This entry gives the calculated Poisson's ratio, density and longitudinal speed of sound for 12 crystals of space group Pmm2, obtained with EAM in LAMMPS 22 Jul 2025.

```
crystal      Poisson's ratio  density (g/cm³)  longitudinal speed of sound (km/s)
Ni2PdPt                 0.41           13.655                                 4.1
Fe2NiPt                 0.38           12.918                                 4.3
Fe2CoPt                 0.39           12.775                                 4.2
CuPtMo2                 0.43           12.363                                 3.5
Ni2AgAu                 0.38           12.175                                 3.9
Cu4AuPd3                0.38           11.646                                 4.1
FeNi6Pt                 0.34           11.258                                 4.9
CoNiPd2                 0.37           10.431                                 4.8
Fe3CoNi4Pd4             0.36            9.718                                 4.8
CoNi2Pd                 0.35            9.657                                 4.8
TiCu6W                  0.33            9.572                                 4.0
Fe2Co2Ni3Pd             0.34            9.050                                 5.0
```

The density ranges from 9.050 g/cm³ for Fe2Co2Ni3Pd to 13.655 g/cm³ for Ni2PdPt. A higher density generally goes along with a higher Poisson's ratio in this table, although the trend is not strict. Against the trend, the Poisson's ratio of Fe2NiPt is lower than that of CuPtMo2, 0.38 against 0.43, although its density is higher, 12.918 g/cm³ against 12.363 g/cm³.